## Calculated band gaps of crystals that contain indium

The band gaps of 9 crystals that contain indium appear in the table that follows. They come from calculations with LDA, carried out in GPAW. The crystal structures had been relaxed beforehand with HSE06. The mean atomic mass listed here is fixed by the formula and is not part of the computed data.

| crystal | structure | band gap (eV) | mean atomic mass (u) |
|---|---|---|---|
| AgInTe2 | I-42d | 0.0 | 119.47 |
| In2Ag2TeSe3 | C2 | 0.0 | 101.24 |
| AlGa4In3As8 | Pm | 0.0 | 78.11 |
| In2S3 | R-3c | 0.2 | 65.16 |
| CuInS2 | R-3m | 0.7 | 60.62 |
| InCuO2 | R-3m | 0.4 | 52.59 |
| InCu2BS4 | I-4 | 1.0 | 47.62 |
| In2CdSiO6 | R-3 | 1.2 | 46.61 |
| InAlN2 | Pna2_1 | 1.7 | 42.45 |

The band gap and the mean atomic mass broadly move in opposite directions: the crystals with a larger band gap are, for the most part, those with a lower mean atomic mass. Compare CuInS2 with InCuO2. The band gap of CuInS2 is larger (0.7 eV against 0.4 eV), while its mean atomic mass is higher (60.62 u against 52.59 u). As a rule, LDA gives band gaps that are smaller than those measured.